**Mean nearest-neighbour distance and effective electron mass for a set of crystals of space group P3m1 that contain sulfur**

Given: the mean nearest-neighbour distance and effective electron mass of 12 crystals of space group P3m1 that contain sulfur, as calculated with PBE+D3(BJ) in VASP 6.6.1.

```
crystal      mean nearest-neighbour distance (Å)  electron mass (mₑ)
Sn4Se5S3                                    2.75                0.31
HfSnSe3S                                    2.65                0.39
HfSeS                                       2.58                0.50
HfSnS4                                      2.56                0.57
GaIn3Se2S2                                  2.56                0.11
AlGa3Te2SeS                                 2.51                0.16
W3MoSe6S2                                   2.49                0.52
W4Se5S3                                     2.48                0.51
Ga6In2Se5S3                                 2.47                0.13
GaInS2                                      2.44                0.16
WMo3SeS7                                    2.41                0.68
Ga3InS4                                     2.39                0.18
```

Sorting by effective electron mass does not sort the crystals by mean nearest-neighbour distance in any clear way. Sn4Se5S3 has the largest mean nearest-neighbour distance in the table, 2.75 Å. Ga3InS4 has the smallest mean nearest-neighbour distance, 2.39 Å.